Calculated density of states near the Fermi level and work function for films with (10-10) faces

Using SIESTA with PBEsol, the density of states near the Fermi level and work function were calculated for 13 films with (10-10) faces, and the results are collected in the table below. The crystal structures used here had been relaxed beforehand with a different method, PBE.

| crystal | crystal structure | film | DOS within 0.2 eV of the Fermi level (states/eV per atom) | work function (eV) |
|---|---|---|---|---|
| ScNbInC(10-10) | P6_3mc | 11.3 Å | 0.614 | 2.77 |
| TaNbN2(10-10) | P-3m1 | 10.1 Å | 0.357 | 3.29 |
| Ta2C(10-10) | CdI2 type | 5.4 Å | 0.928 | 3.26 |
| SiC(10-10) | NiAs type | 12.4 Å | 0.356 | 5.87 |
| Ti2AlC(10-10) | P6_3/mmc | 8.0 Å | 0.691 | 3.41 |
| Ti4Al2CN(10-10) | P-3m1 | 10.5 Å | 0.717 | 3.25 |
| Re2C(10-10) | P6_3/mmc | 7.4 Å | 0.594 | 4.76 |
| AlCu(10-10) | R-3m | 4.0 Å | 0.476 | 4.34 |
| Ti3CN2(10-10) | P-3m1 | 5.2 Å | 0.504 | 3.52 |
| ReMo(10-10) | R-3m | 4.0 Å | 1.258 | 4.02 |
| Ni3W2Si(10-10) | P6_3/mmc | 12.3 Å | 1.127 | 4.38 |
| ZrN(10-10) | NiAs type | 8.3 Å | 0.367 | 2.71 |
| TiS(10-10) | NiAs type | 5.6 Å | 0.627 | 3.97 |

Of the crystals in the table, ReMo(10-10) has the highest density of states near the Fermi level, at 1.258 states/eV per atom, and SiC(10-10) has the lowest density of states near the Fermi level, at 0.356 states/eV per atom. For this set of crystals, the work function does not follow the density of states near the Fermi level in any obvious way. Although the density of states near the Fermi level of TaNbN2(10-10) (0.357 states/eV per atom) is almost equal to that of SiC(10-10) (0.356 states/eV per atom), the work function differs clearly: 3.29 eV against 5.87 eV.